# A comparison of volume per atom and density for crystals that contain strontium

Using rigid-ion Morse in LAMMPS, the volume per atom and density were calculated for 7 crystals that contain strontium, and these values make up the table below. While the other values come from the calculations, the mean atomic mass is fixed by the formula of each crystal.

| crystal | structure | volume per atom (Å³) | density (g/cm³) | mean atomic mass (u) |
|---|---|---|---|---|
| Sr3Ti2O7 | I4/mmm | 13.13 | 5.0 | 39.2 |
| SrSnO3 | R-3 | 14.85 | 5.7 | 50.9 |
| SrCaTiO4 | I4mm | 13.14 | 4.3 | 34.2 |
| Sr2SiGeO6 | Fm-3m | 10.83 | 5.7 | 37.2 |
| SrCaTi2O6 | Imm2 | 11.70 | 4.5 | 31.9 |
| BaSrZrSnO6 | P4/nmm | 14.20 | 6.2 | 53.1 |
| SrO | CsCl type | 14.88 | 5.8 | 51.8 |

In most cases, the crystals with a higher mean atomic mass are also the ones whose volume per atom is larger, so the two properties tend to rise together. An example that breaks the trend is Sr3Ti2O7, whose mean atomic mass of 39.2 u is higher than the 34.2 u of SrCaTiO4, but whose volume per atom of 13.13 Å³ is smaller than the 13.14 Å³ of SrCaTiO4.